## Data on crystals of space group P-43m: electronic permittivity, bulk modulus, longitudinal speed of sound and estimated Vickers hardness

Listed here are 14 crystals of space group P-43m with their electronic permittivity, bulk modulus, longitudinal speed of sound and estimated Vickers hardness. All values were calculated with PBE in VASP 6.6.1.

| crystal | electronic relative permittivity | bulk modulus (GPa) | longitudinal speed of sound (km/s) | estimated Vickers hardness (GPa) |
|---|---|---|---|---|
| Al4As3P | 9.2 | 71 | 6.18 | 6.3 |
| Al3InP4 | 8.8 | 77 | 6.66 | 6.4 |
| SiSn3C4 | 9.4 | 142 | 6.72 | 15.1 |
| Al4AsP3 | 8.5 | 79 | 7.22 | 6.8 |
| Al3GaP4 | 8.7 | 81 | 7.29 | 7.3 |
| SiGe3C4 | 7.8 | 182 | 8.67 | 23.6 |
| Si3SnC4 | 7.9 | 186 | 9.29 | 22.2 |
| GaAl3N4 | 4.9 | 188 | 9.33 | 17.4 |
| InB3N4 | 5.6 | 262 | 9.33 | 21.4 |
| SnC7 | 7.5 | 265 | 10.08 | 29.5 |
| Si3GeC4 | 7.3 | 202 | 10.57 | 26.5 |
| GeC7 | 6.7 | 318 | 12.75 | 47.0 |
| B4PN3 | 6.1 | 278 | 13.85 | 39.4 |
| SiC7 | 6.5 | 334 | 15.25 | 50.8 |

Crystals with a higher electronic permittivity mostly have a lower longitudinal speed of sound. For GeC7 and GaAl3N4, the tendency is reversed. Although GeC7 has the higher electronic permittivity (6.7 against 4.9), its longitudinal speed of sound of 12.75 km/s is higher than that of GaAl3N4, 9.33 km/s. A further exception is found for Si3GeC4 and InB3N4: Si3GeC4 has the higher electronic permittivity (7.3 against 5.6), yet its longitudinal speed of sound is higher, at 10.57 km/s compared with 9.33 km/s for InB3N4. Among these crystals, the highest electronic permittivity belongs to SiSn3C4, at 9.4, and the lowest to GaAl3N4, at 4.9. Averaged over the 3 crystals that contain nitrogen, the electronic permittivity is 5.5, compared with 8.0 for the rest.